Calculated mean nearest-neighbour distance and formation energy of crystals of space group P3m1

For 9 crystals of space group P3m1 we compute the mean nearest-neighbour distance and formation energy with PBE in Quantum ESPRESSO. The table gives the values.

```
crystal     mean nearest-neighbour distance (Å)  formation energy (eV/atom)
Ta2Nb3CN4                                 2.227                     −0.9962
Al2Ga2PN3                                 1.999                     −0.6346
MgCuSe2                                   2.458                     −0.5959
NbWCO                                     2.037                     −0.5257
Ga3SbAsP                                  2.468                     −0.2552
Ga3In3B2N8                                1.849                     −0.0003
In3CoCu                                   2.650                      0.0292
Ta2Ru2CN3                                 2.044                      0.0305
CdGeSbN                                   2.179                      0.2707
```

In this table the mean nearest-neighbour distance and the formation energy show no clear relation. CdGeSbN has the highest formation energy in the table (0.2707 eV/atom), and Ta2Nb3CN4 has the lowest formation energy (−0.9962 eV/atom). NbWCO and Ta2Ru2CN3 have nearly the same mean nearest-neighbour distance (2.037 Å and 2.044 Å), but clearly different values of the formation energy (−0.5257 eV/atom and 0.0305 eV/atom).